For each of 18 crystals of space group Fmm2, the table gives the Young's modulus, volume per atom and bulk modulus as calculated with MACE-MPA-0 in MACE.

```
crystal      Young's modulus (GPa)  volume per atom (Å³)  bulk modulus (GPa)
CdRh2Pb3                     71.58                 22.01               77.03
LuVIn                        70.93                 21.53               60.16
Al2B2Sb3P                    71.17                 21.24               77.49
Al3InAu2                     46.85                 19.01               84.61
Al3InPd2                     88.32                 17.22               96.86
Ta10Si3Ge3                  328.32                 16.16              251.15
NiAu2Pd2Pt3                 126.90                 15.72              173.98
Ta3Si4Ge2                   264.37                 15.17              164.26
TiTaAl9Mo                   231.92                 15.16              147.76
Al3InNi2                    120.54                 15.09               96.46
TiTaAl9W                    248.08                 15.02              154.22
TaNbWSi6                    372.05                 14.11              233.54
W3Si4Ge2                    419.06                 14.06              255.02
W5Si9Ge                     477.50                 13.67              297.87
Nb4CN3                      369.10                 11.08              359.52
TaNb7N8                     461.67                 10.92              406.89
Fe2CoNiB2                   308.43                  8.91              228.90
MnFe2CoB2                   344.22                  8.79              174.15
```

CdRh2Pb3 has the largest volume per atom (22.01 Å³), while MnFe2CoB2 has the smallest volume per atom (8.79 Å³). The Young's modulus and the volume per atom broadly run in opposite directions: crystals with a higher Young's modulus generally have a smaller volume per atom. For Ta10Si3Ge3 and Al3InNi2 the order is different: Ta10Si3Ge3 has the higher Young's modulus (328.32 GPa versus 120.54 GPa), while its volume per atom (16.16 Å³) is larger than that of Al3InNi2 (15.09 Å³). Crystals that contain niobium (3 in the table) average 12.04 Å³ in volume per atom, and the rest 15.92 Å³.